Table of volumes per atom: crystals of two elements

Using VASP at the revPBE level, I obtained the volumes per atom of 11 crystals of two elements, as listed below. I obtained the mean atomic mass from the formula of each crystal, not from the calculations.

| crystal | structure | volume per atom (Å³) | mean atomic mass (u) |
|---|---|---|---|
| CO2 | I-42d | 8.03 | 14.7 |
| SiC | wurtzite | 10.59 | 20.0 |
| SiC | P6_3mc | 10.59 | 20.0 |
| Ni3Si | Cu3Au type | 10.96 | 51.0 |
| HfO2 | fluorite | 11.03 | 70.2 |
| ZnCu | CsCl type | 13.47 | 64.5 |
| SiO2 | P6_422 | 14.18 | 20.0 |
| LiHg | CsCl type | 19.76 | 103.8 |
| PdTe2 | CdI2 type | 25.88 | 120.5 |
| InP | zinc blende | 26.99 | 72.9 |
| K2S | antifluorite | 36.55 | 36.8 |

Among these crystals, the volume per atom of K2S is largest, at 36.55 Å³, while that of CO2 is smallest, at 8.03 Å³. Crystals with a higher mean atomic mass mostly have a larger volume per atom as well. I note an exception in Ni3Si and SiO2: Ni3Si has the higher mean atomic mass (51.0 u, against 20.0 u for SiO2), while its volume per atom of 10.96 Å³ is smaller than the 14.18 Å³ of SiO2. The mean volume per atom is 9.74 Å³ among the 3 crystals that contain carbon and 19.85 Å³ among the others. revPBE usually gives volumes slightly larger than measured, and so densities slightly too low.